To get a feel for how such data can be read, we start from a table of 10 films with (001) faces that contain oxygen. Their minimum direct gap and electron affinity were calculated with PBE0@PBE in GPAW 26.7.0. Before these calculations, the crystal structures had already been relaxed with a different method, PBEsol.

```
crystal       crystal structure                    film  minimum direct gap (eV)  electron affinity (eV)
ZrO2(001)                     –   8 Å, O at the surface                     6.55                   2.207
LiAlO2(001)            P4_12_12                  14.1 Å                     6.36                   1.695
ZrHfO4(001)                P2_1                  10.4 Å                     5.25                   0.956
LiNbO3(001)                C2/c                  19.6 Å                     5.19                   2.649
WPbO4(001)               I4_1/a                   8.9 Å                     5.17                   3.127
SrMgO2(001)                Pnma                  16.3 Å                     5.15                   2.006
Al4GeO8(001)               C2/m                  15.1 Å                     4.63                   3.721
Zr3S2O4(001)                  –   8 Å, S at the surface                     3.87                   4.278
ZrGeSO3(001)                  –  10 Å, S at the surface                     3.53                   3.912
SnO2(001)                     –  8 Å, Sn at the surface                     2.88                   5.392
```

Reading down the column, we find that the electron affinity is largest for SnO2(001), at 5.392 eV, and smallest for ZrHfO4(001), at 0.956 eV. As a rule of thumb for this table, a larger electron affinity mostly comes with a smaller minimum direct gap, even if not every pair of crystals follows it. Not every pair follows the trend, however. ZrO2(001) has a larger electron affinity than ZrHfO4(001), with 2.207 eV compared with 0.956 eV, but its minimum direct gap of 6.55 eV is larger than the 5.25 eV of ZrHfO4(001).